The distance to the site's neighbours and change in volume per atom of 9 phosphorus-doped crystals were computed at the PET-OMat-S+D3(BJ) level with UPET 0.3.1. The table below collects the results.

| crystal | crystal structure | defect | mean distance to neighbours (Å) | change in volume (%) |
|---|---|---|---|---|
| InN | wurtzite | P-doped, cell of 48 atoms | 1.7071 | -1.9 |
| Zr2HfTiO8 | I-42m | P-doped, cell of 24 atoms | 2.3786 | 9.2 |
| ZnCd2SeS2 | Imm2 | P-doped, cell of 30 atoms | 2.3880 | -0.6 |
| Cd4Te3Se | P3m1 | P-doped, cell of 32 atoms | 2.4926 | -1.8 |
| Sb2S3 | C2/m | P-doped, cell of 30 atoms | 2.5995 | -2.1 |
| Al2GaAs3 | Imm2 | P-doped, cell of 30 atoms | 2.3819 | -0.8 |
| WS2 | P6_3/mmc | P-doped, cell of 24 atoms | 2.4476 | -0.4 |
| W2TeSe3 | P3m1 | P-doped, cell of 24 atoms | 2.4484 | -1.8 |
| BaSrO2 | P-6m2 | P-doped, cell of 36 atoms | 2.9010 | 3.7 |

P-doped BaSrO2 had the largest distance to the site's neighbours in the table (2.9010 Å), and P-doped InN had the smallest distance to the site's neighbours (1.7071 Å). In these results, distance to the site's neighbours and change in volume per atom did not appear to be related in any clear way. P-doped Zr2HfTiO8 and P-doped ZnCd2SeS2 had nearly the same distance to the site's neighbours (2.3786 Å and 2.3880 Å), but their change in volume per atom differed clearly (9.2 % against -0.6 %).